The table below lists the density, effective hole mass and mean nearest-neighbour distance of 7 crystals that contain strontium, as calculated with PBE+D3(BJ) in SIESTA 5.4.2.

```
crystal	structure	density (g/cm³)	hole mass (mₑ)	mean nearest-neighbour distance (Å)
K5Sr2As3	I4/mmm	2.83	0.5	3.335
KSr2AsBr2	P-6m2	3.71	1.0	3.178
KSr2AsCl2	P-6m2	3.20	0.9	3.107
SrLi2SnS4	I-42m	3.31	0.8	2.518
SrF2	fluorite	4.28	2.1	2.510
Ba2SrSn3O9	P-3m1	6.63	1.0	2.247
BaSr2Sn3O9	P-3m1	6.35	1.0	2.228
```

As a rule, those crystals whose density is higher also have an effective hole mass that is larger. Not every crystal fits. Ba2SrSn3O9 has a higher density than SrF2 (6.63 g/cm³ against 4.28 g/cm³), but a smaller effective hole mass (1.0 mₑ against 2.1 mₑ). At the upper end of the range of effective hole masses stands SrF2 with 2.1 mₑ, and at the lower end K5Sr2As3 with 0.5 mₑ.